Listed here are 12 crystals of two elements with their basal-plane product of resistivity and mean free path, basal-plane Drude plasma energy and density. All values were calculated with PBEsol in the unnamed plane-wave code.

```
crystal            basal-plane product of resistivity and mean free path (×10⁻¹⁶ Ω m²)  basal-plane Drude plasma energy (eV)  density (g/cm³)
Si5Sn (R32)                                                                        9.1                                 7.842              4.1
Ga2Cu3 (R-3m)                                                                      9.4                                 7.831              8.5
TaMo2 (CdI2 type)                                                                  7.7                                 7.540             12.9
TaMo (P4/mmm)                                                                      6.8                                 7.357             14.0
TiAg3 (P4/mmm)                                                                     7.8                                 5.702              9.3
SrZn5 (P6/mmm)                                                                    13.0                                 5.675              6.5
Nb2Pd (P4/nmm)                                                                     8.4                                 5.273              9.8
PtTe2 (CdI2 type)                                                                 15.9                                 4.932             10.3
Ti2Pd (P4/nmm)                                                                     7.3                                 4.197              7.1
YTe (WC type)                                                                     11.9                                 3.743              6.3
WC (WC type)                                                                      23.5                                 3.352             15.8
Ti3N2 (R-3m)                                                                      24.3                                 2.311              5.2
```

No clear connection between basal-plane product of resistivity and mean free path and density appears in these data.